The table below lists the density and volume per atom of 10 crystals of two elements, as calculated with PBE in VASP 6.6.1. The column of mean atomic mass is obtained from the formula of each crystal rather than from the calculations.

| crystal | structure | density (g/cm³) | mean atomic mass (u) | volume per atom (Å³) |
|---|---|---|---|---|
| MgH2 | P4_2/m | 1.4 | 8.8 | 10.2 |
| B2P3 | P6mm | 3.3 | 22.9 | 11.6 |
| Ga3N2 | Pm-3m | 5.4 | 47.4 | 14.6 |
| MoF | zinc blende | 6.5 | 57.5 | 14.6 |
| Ti4Ta | I4/mmm | 7.1 | 74.5 | 17.5 |
| GaW2 | fluorite | 13.8 | 145.8 | 17.6 |
| Sc3S | P6_3/mmc | 3.6 | 41.7 | 19.2 |
| Cd2Sn | R-3m | 7.6 | 114.5 | 25.1 |
| CdSe | wurtzite | 5.3 | 95.7 | 29.9 |
| RbBr2 | R-3m | 3.1 | 81.8 | 44.2 |

The volume per atom is largest for RbBr2, at 44.2 Å³, and smallest for MgH2, at 10.2 Å³. A larger volume per atom is, for the most part, accompanied by a higher mean atomic mass.

RbBr2 departs from this trend. Its volume per atom is larger than that of GaW2 (44.2 Å³ against 17.6 Å³), yet its mean atomic mass is lower (81.8 u against 145.8 u). A similar volume per atom does not guarantee a similar mean atomic mass: Ti4Ta and GaW2, at 17.5 Å³ and 17.6 Å³, have a mean atomic mass of 74.5 u and 145.8 u respectively. Volumes calculated with PBE tend to be slightly larger than measured ones, so the densities are correspondingly a little too low.